## Computed effective hole mass, effective electron mass and minimum direct gap, crystals that contain phosphorus

Included here are 6 crystals that contain phosphorus, each with its effective hole mass, effective electron mass and minimum direct gap. The calculations were carried out in SIESTA 5.4.2 at the revPBE level. The calculations use structures previously relaxed with a different method, PBEsol.

```
crystal	structure	hole mass (mₑ)	electron mass (mₑ)	minimum direct gap (eV)
Si2P2O	Cmc2_1	0.71	0.427	1.61
AlInP2	R3m	0.27	0.328	1.84
Ga4In2AsP5	Cm	0.22	0.123	0.76
GaP	zinc blende	0.22	0.318	2.24
GaInP2	R3m	0.19	0.102	0.89
Al2GaIn3As3P3	Cm	0.18	0.090	1.25
```

In most cases, the entries with a larger effective hole mass are also those with a larger effective electron mass. Si2P2O has the largest effective hole mass of all entries, at 0.71 mₑ. At the other end is Al2GaIn3As3P3, with 0.18 mₑ.